## Films that contain lead: band gap and ionisation energy

Listed below are 8 films that contain lead with their band gap and ionisation energy. These are calculated values, obtained with PBEsol in SIESTA. Before these calculations, the structures were relaxed with PBE.

```
crystal            crystal structure                     film  band gap (eV)  ionisation energy (eV)
PbSeO3(001)                   P2_1/m                    6.4 Å            3.7                     5.9
MgBe2Pb2S5(100)                 C2/m                    6.4 Å            0.7                     5.4
Pb3Se2S(11-20)                 P-3m1                    4.3 Å            1.6                     4.8
Sn2PbS3(10-10)                 P-3m1                   14.5 Å            0.7                     4.7
SrPbS2(001)                        –  12 Å, Pb at the surface            1.4                     4.7
SnPb4Se3S2(11-20)               R-3m                    4.3 Å            1.4                     4.6
CdPb2As2(100)                 Cmc2_1                    9.0 Å            0.4                     4.2
SrCa2MgPb2(100)               Pmn2_1                    5.1 Å            0.3                     1.7
```

The largest band gap belongs to PbSeO3(001) (3.7 eV), and the smallest band gap to SrCa2MgPb2(100) (0.3 eV). Crystals with a larger band gap tend, on the whole, to have a higher ionisation energy as well. This does not hold for SrPbS2(001) and MgBe2Pb2S5(100). The band gap of SrPbS2(001) is larger, at 1.4 eV against 0.7 eV, but its ionisation energy is lower, at 4.7 eV against 5.4 eV. Of the crystals in the table, 3 contain selenium. Their mean band gap is 2.2 eV, while that of the others is 0.7 eV.